# Computed density of states near the Fermi level and work function for sheets that contain tantalum

Calculated with r2SCAN in VASP, the density of states near the Fermi level and work function of 6 sheets that contain tantalum are collected in the table below. All calculations start from structures previously relaxed with PBEsol.

| crystal | DOS within 0.2 eV of the Fermi level (states/eV per atom) | work function (eV) |
|---|---|---|
| TaCrTe4 | 0.219 | 4.61 |
| Ta3Se4S2 | 0.472 | 4.87 |
| HfTaSe4 | 0.327 | 4.88 |
| TaCrSe4 | 0.207 | 5.22 |
| Ta2SnSe2S4 | 0.192 | 5.35 |
| TaCrS4 | 0.206 | 5.87 |

Among these crystals, Ta3Se4S2 has the highest density of states near the Fermi level, at 0.472 states/eV per atom, while Ta2SnSe2S4 has the lowest, at 0.192 states/eV per atom. The density of states near the Fermi level and the work function tend to move in opposite directions: crystals with a higher density of states near the Fermi level mostly show a smaller work function. Compare Ta3Se4S2 and TaCrTe4. Although the density of states near the Fermi level of Ta3Se4S2 is higher (0.472 states/eV per atom against 0.219 states/eV per atom), its work function (4.87 eV) is larger than the 4.61 eV of TaCrTe4.